Table of volume per atom and density of states near the Fermi level for crystals of two elements

Listed are 10 crystals of two elements with their volume per atom and density of states near the Fermi level, as calculated by GFN1-xTB in tblite. Unlike the other values, the mean atomic mass was not calculated but taken from the formula.

| crystal | mean atomic mass (u) | volume per atom (Å³) | DOS within 0.2 eV of the Fermi level (states/eV per atom) |
|---|---|---|---|
| Ti2O (CdI2 type) | 37.24 | 12.526 | 2.029 |
| WS2 (CdI2 type) | 82.65 | 16.266 | 0.373 |
| BP (WC type) | 20.89 | 11.003 | 0.415 |
| Ti2S (P6_3/mmc) | 42.60 | 16.753 | 2.942 |
| Nb5S4 (I4/m) | 65.86 | 17.457 | 1.138 |
| Ge7Sn (Pmm2) | 78.39 | 25.170 | 0.028 |
| Ge7Pb (Pmm2) | 89.45 | 26.132 | 0.051 |
| Ge9Pb (Cm) | 86.09 | 25.747 | 0.043 |
| Si2C3 (R-3m) | 18.44 | 10.345 | 0.203 |
| WS2 (P4_2/mnm) | 82.65 | 18.661 | 0.284 |

A general tendency is seen: as the mean atomic mass becomes higher, the volume per atom mostly becomes larger too. The tendency does not hold for WS2 (CdI2 type) compared with Nb5S4. With mean atomic mass values of 82.65 u and 65.86 u, their volumes per atom are 16.266 Å³ and 17.457 Å³, so the volume per atom of WS2 (CdI2 type) is smaller. A mean volume per atom of 25.683 Å³ is obtained for the 3 crystals that contain germanium, compared with 14.716 Å³ for the rest. At the ends of the range of the volume per atom stand Ge7Pb (26.132 Å³) and Si2C3 (10.345 Å³).